Mean nearest-neighbour distance and density of crystals of three elements

The table lists mean nearest-neighbour distance and density for 11 crystals of three elements, calculated at the PBE level with GPAW. Mean atomic masses derive from the chemical formulas, not from the calculations.

\begin{tabular}{lrrrr}
\hline
crystal & structure & mean nearest-neighbour distance (Å) & mean atomic mass (u) & density (g/cm³) \\
\hline
CdFe2Hg & Heusler & 2.785 & 106.17 & 10.6 \\
GaCuSe2 & I-42d & 2.446 & 72.80 & 5.3 \\
Ta2WC3 & I4/mmm & 2.210 & 96.96 & 14.7 \\
Ga2TeSe & Fmmm & 2.724 & 86.50 & 5.4 \\
Ag2BrCl & Imma & 2.846 & 82.77 & 5.8 \\
BaMo2As2 & I4/mmm & 2.757 & 95.81 & 7.1 \\
InAgS2 & R-3m & 2.701 & 71.70 & 5.9 \\
ZrSnO4 & Cmmm & 2.095 & 45.66 & 5.9 \\
Si5Ge6Pb & P3m1 & 2.453 & 65.28 & 4.6 \\
CuAgSn2 & P-6m2 & 2.693 & 102.21 & 7.9 \\
Ga2Se2S & P1 & 2.395 & 65.89 & 4.4 \\
\hline
\end{tabular}

Density and mean atomic mass tend to increase together across the table. Counter to this, the mean atomic mass of ZrSnO4 (45.66 u) is lower than that of GaCuSe2 (72.80 u), although ZrSnO4 has the higher density (5.9 g/cm³ against 5.3 g/cm³). GaCuSe2 is less dense than ZrSnO4 despite its heavier atoms, because they take up more room (22.83 Å³ against 12.78 Å³ per atom). Ta2WC3 has the highest density (14.7 g/cm³), Ga2Se2S the lowest (4.4 g/cm³). The 3 crystals that contain selenium have a mean density of 5.0 g/cm³, against 7.8 g/cm³ for the rest.